We calculate the electron affinity, band gap and ionisation energy of 7 films with (010) faces with PBE+D3(BJ), using CP2K, and collect the values in the table below. The crystal structures come from an earlier relaxation with PBEsol.

```
crystal	crystal structure	film	electron affinity (eV)	band gap (eV)	ionisation energy (eV)
SiGeO4(010)	Pmn2_1	8.7 Å	5.133	3.221	8.4
Mg5ZnO6(010)	Cmmm	12.7 Å	1.764	2.447	4.2
MgZn2CdO4(010)	Cm	8.3 Å	4.327	1.382	5.7
Hg5Te4Se(010)	Cm	4.6 Å	3.322	1.472	4.8
MgZn3O4(010)	Cm	8.1 Å	4.187	1.741	5.9
AlGaS3(010)	Cm	7.2 Å	3.990	1.390	5.4
Ge5Sn(010)	Imm2	12.4 Å, H-capped	3.913	0.264	4.2
```

The electron affinity and the ionisation energy largely go together: a larger electron affinity usually comes with a higher ionisation energy. The tendency does not hold for MgZn2CdO4(010) and MgZn3O4(010). With 4.327 eV against 4.187 eV, MgZn2CdO4(010) has the larger electron affinity, yet its ionisation energy is lower: 5.7 eV against 5.9 eV. The 4 crystals that contain oxygen have a mean ionisation energy of 6.1 eV, the others a mean of 4.8 eV.